Crystals of space group P-43m and their estimated Vickers hardness, density, bulk modulus and Poisson's ratio

So far, 11 crystals of space group P-43m have been calculated with PET-OMat-S in UPET, and their estimated Vickers hardness, density, bulk modulus and Poisson's ratio are listed in the table.

```
crystal   estimated Vickers hardness (GPa)  density (g/cm³)  bulk modulus (GPa)  Poisson's ratio
Si3C5                                   31            3.229                 228           0.1541
Si4GeC3                                 17            3.567                 155           0.2060
Ga3BP4                                   9            3.911                  90           0.2319
Si4Ge3Sn                                 7            3.984                  66           0.2188
Al3InP4                                  6            3.001                  75           0.2654
Ga4Sb3P                                  5            5.082                  50           0.2443
AlGa3Sb4                                 5            4.990                  47           0.2371
In4AsP3                                  5            4.782                  55           0.2706
In4SbAs3                                 3            5.335                  45           0.2819
In4Sb3As                                 3            5.372                  37           0.2845
GaIn3Sb4                                 3            5.365                  37           0.2851
```

Where the bulk modulus is higher, the estimated Vickers hardness is usually higher too. Against this trend, Al3InP4 has a higher bulk modulus than Si4Ge3Sn (75 GPa and 66 GPa), but its estimated Vickers hardness of 6 GPa is lower than the 7 GPa of Si4Ge3Sn. For the rest of the table the mean bulk modulus is 54 GPa, whereas the 3 crystals that contain silicon average 150 GPa.